Let's look at 13 crystals that contain thallium. We use VASP with PBE to calculate their densities, and the table sums them up. We work out the mean atomic mass from the formula, so it isn't a result of the calculations.

| crystal | structure | mean atomic mass (u) | density (g/cm³) |
|---|---|---|---|
| TlAuBi2 | P4/mmm | 204.83 | 12.2 |
| TlAu3O2 | P-3m1 | 137.88 | 10.2 |
| TlSe | CsCl type | 141.68 | 8.9 |
| TlBiSeO | P4/mmm | 127.08 | 8.7 |
| In2Tl | P6/mmm | 144.67 | 8.3 |
| Tl6WO6 | R-3 | 115.85 | 8.0 |
| Tl3AsSe3 | R3m | 132.14 | 7.0 |
| NaTl | Fd-3m | 113.69 | 6.7 |
| InTlAs2 | P-4m2 | 117.26 | 6.3 |
| ZnTl2SiS4 | C2/m | 78.81 | 5.5 |
| Li4Tl2CS | R-3m | 60.07 | 5.5 |
| AlTlH4 | P4/mmm | 39.23 | 5.3 |
| TlGeI3 | P2_1/m | 131.54 | 5.2 |

When the density goes up, the mean atomic mass mostly goes up with it. Not every pair follows it. NaTl has a density of 6.7 g/cm³ and TlGeI3 one of 5.2 g/cm³, but the mean atomic mass of NaTl is 113.69 u, which is lower than the 131.54 u of TlGeI3. Why is TlGeI3 less dense than NaTl when its atoms are heavier? It comes down to room. The volume per atom of TlGeI3 is 42.243 Å³, while that of NaTl is 28.333 Å³, and density is mass over volume per atom. The density doesn't separate AlTlH4 from TlGeI3 (5.3 g/cm³ against 5.2 g/cm³), but the mean atomic mass does: 39.23 u against 131.54 u.